# Hafnium-doped crystals: substitution energy, change in volume per atom, distance to the site's neighbours and density of states near the Fermi level

For each of 6 hafnium-doped crystals, the table gives the substitution energy, change in volume per atom, distance to the site's neighbours and density of states near the Fermi level as calculated with PBEsol in the unnamed plane-wave code.

```json
[
  {"crystal": "Co", "crystal structure": "fcc", "defect": "Hf-doped, cell of 27 atoms", "substitution energy (eV)": -0.064, "change in volume (%)": 2.934, "mean distance to neighbours (Å)": 2.555, "DOS within 0.4 eV of the Fermi level (states/eV per atom)": 1.14},
  {"crystal": "ThTiB4", "crystal structure": "Cmmm", "defect": "Hf-doped, cell of 24 atoms", "substitution energy (eV)": 0.203, "change in volume (%)": -3.757, "mean distance to neighbours (Å)": 2.825, "DOS within 0.4 eV of the Fermi level (states/eV per atom)": 0.30},
  {"crystal": "Ru", "crystal structure": "hcp", "defect": "Hf-doped, cell of 36 atoms", "substitution energy (eV)": -0.364, "change in volume (%)": 1.277, "mean distance to neighbours (Å)": 2.723, "DOS within 0.4 eV of the Fermi level (states/eV per atom)": 0.82},
  {"crystal": "Ti6Ni16Ge7", "crystal structure": "Fm-3m", "defect": "Hf-doped, cell of 29 atoms", "substitution energy (eV)": -0.425, "change in volume (%)": 0.986, "mean distance to neighbours (Å)": 2.936, "DOS within 0.4 eV of the Fermi level (states/eV per atom)": 0.69},
  {"crystal": "Ta2Ni3", "crystal structure": "P4/nmm", "defect": "Hf-doped, cell of 40 atoms", "substitution energy (eV)": -0.396, "change in volume (%)": 0.491, "mean distance to neighbours (Å)": 2.628, "DOS within 0.4 eV of the Fermi level (states/eV per atom)": 0.51},
  {"crystal": "Ti2Pd", "crystal structure": "I4/mmm", "defect": "Hf-doped, cell of 27 atoms", "substitution energy (eV)": 0.090, "change in volume (%)": 1.269, "mean distance to neighbours (Å)": 2.950, "DOS within 0.4 eV of the Fermi level (states/eV per atom)": 0.76}
]
```

The order by change in volume per atom and the order by density of states near the Fermi level are identical.

Only neutral defects are considered, with atoms exchanged with the pure elements.